## Defect formation energy and maximum shift of a host atom of point defects in crystals that contain silver

The table below gives calculated values of the defect formation energy and maximum shift of a host atom for 11 point defects in crystals that contain silver. All calculations used r2SCAN as implemented in the unnamed code.

\begin{tabular}{lrrrr}
\hline
crystal & crystal structure & defect & defect formation energy (eV) & max. shift of a host atom (Å) \\
\hline
ZrAg3Bi3S8 & R-3m & Ag-on-Bi antisite, cell of 30 atoms & 1.539 & 0.6 \\
ZrAg & P4/nmm & Zr vacancy, cell of 31 atoms & 2.845 & 0.2 \\
AgMo3 & P2/m & Mo-on-Ag antisite, cell of 24 atoms & 0.471 & 0.1 \\
CuAgHgSnTe4 & I-4 & Sn vacancy, cell of 31 atoms & 2.314 & 0.4 \\
ScAgSn & P-62m & Sc-on-Sn antisite (next to 6 Ag and 3 Sc), cell of 27 atoms & 2.147 & 0.1 \\
ZnCuAgPt & Pmm2 & Ag-on-Zn antisite, cell of 32 atoms & 0.470 & 0.2 \\
Ag & fcc & Ag vacancy, cell of 26 atoms & 0.946 & 0.0 \\
BaAg2O2 & I4\_1/amd & Ba vacancy, cell of 29 atoms & 6.853 & 0.5 \\
Ag10SbPS8 & Cm & Ag vacancy (site 3 of 6), cell of 39 atoms & 0.502 & 1.0 \\
In5AgSe4S4 & P-42m & Cu interstitial, cell of 29 atoms & 0.585 & 3.9 \\
CsAgO & I4/mmm & H interstitial, cell of 37 atoms & 0.952 & 0.3 \\
\hline
\end{tabular}

At 3.9 Å, the maximum shift of a host atom of the Cu interstitial in In5AgSe4S4 is the largest in the table. That of the Ag vacancy in Ag, 0.0 Å, is the smallest. For these crystals, knowing the defect formation energy gives little indication of the maximum shift of a host atom. The 3 crystals that contain sulfur have a mean maximum shift of a host atom of 1.8 Å, compared with 0.2 Å for the rest. Here, the defects carry no charge, and the energies refer to exchange of atoms with the pure elements.